Here we look at 8 point defects in crystals that contain carbon. The table shows their change in volume per atom, density of states near the Fermi level and distance to the site's neighbours. We calculated these values with r2SCAN, using VASP 6.6.1.

| crystal | crystal structure | defect | change in volume (%) | DOS within 0.4 eV of the Fermi level (states/eV per atom) | mean distance to neighbours (Å) |
|---|---|---|---|---|---|
| Si3C | C2/m | 25% B | 0.64 | 0.101 | 1.6942 |
| MoSiC2 | R3m | Al-doped, cell of 28 atoms | 1.09 | 0.385 | 2.0324 |
| Nb2Cr2CN | P4mm | Ta-doped, cell of 24 atoms | −0.07 | 0.419 | 2.1812 |
| HfNbC2 | P4/mmm | Ta-doped, cell of 32 atoms | −0.68 | 0.279 | 2.2411 |
| ZrTiCN | P4mm | 25% V | −4.18 | 0.316 | 2.2465 |
| Cr23C6 | Fm-3m | Si-doped, cell of 29 atoms | 3.75 | 0.832 | 2.2605 |
| TiMoCN | P3m1 | Si-doped, cell of 32 atoms | 3.60 | 0.473 | 2.3858 |
| NbC | rock salt | 12.5% Cl | 6.36 | 0.439 | 2.4929 |

Let us start with the distance to the site's neighbours. NbC with 12.5% Cl has the largest distance to the site's neighbours in the table, at 2.4929 Å. Si3C with 25% B has the smallest, at 1.6942 Å. The density of states near the Fermi level and the distance to the site's neighbours tend to move together. Where the density of states near the Fermi level is higher, the distance to the site's neighbours is usually larger too. A few crystals may not follow this. Be careful with this trend. For Al-doped MoSiC2, the density of states near the Fermi level is 0.385 states/eV per atom and the distance to the site's neighbours is 2.0324 Å. For Ta-doped HfNbC2, the density of states near the Fermi level is 0.279 states/eV per atom and the distance to the site's neighbours is 2.2411 Å. Here the higher density of states near the Fermi level comes with a distance to the site's neighbours that is smaller. Likewise, Ta-doped Nb2Cr2CN and ZrTiCN with 25% V do not fit the tendency. The density of states near the Fermi level of Ta-doped Nb2Cr2CN, 0.419 states/eV per atom, is higher than the 0.316 states/eV per atom of ZrTiCN with 25% V. Even so, Ta-doped Nb2Cr2CN has the smaller distance to the site's neighbours. Its value is 2.1812 Å, while ZrTiCN with 25% V has 2.2465 Å.